For 10 crystals that contain barium, the band gaps were calculated with AM05 using VASP 6.6.1, and the results are collected below. All calculations start from structures that had already been relaxed with r2SCAN. The mean atomic mass needs no calculation, since the formula alone fixes it.

```
crystal                    mean atomic mass (u)  band gap (eV)
Ba2SnO4 (I4/mmm)                             65            2.8
BaSrZrTiO6 (F-43m)                           46            2.4
Ba2ScBiO6 (Fm-3m)                            62            1.8
BaSrTi2O6 (P4/mmm)                           42            1.8
BaSnO3 (cubic perovskite)                    61            0.8
Ba3In2Se3O3 (Imm2)                           84            0.5
Ba2HgH6 (I4/mmm)                             53            0.2
BaPd4O8 (R-3m)                               53            0.0
Ba2LuCu3O6 (P4/mmm)                          61            0.0
BaGeCO (P3m1)                                59            0.0
```

Knowing the band gap of a crystal in this table tells you little about its mean atomic mass. Keep in mind that AM05 usually underestimates band gaps compared with measurement.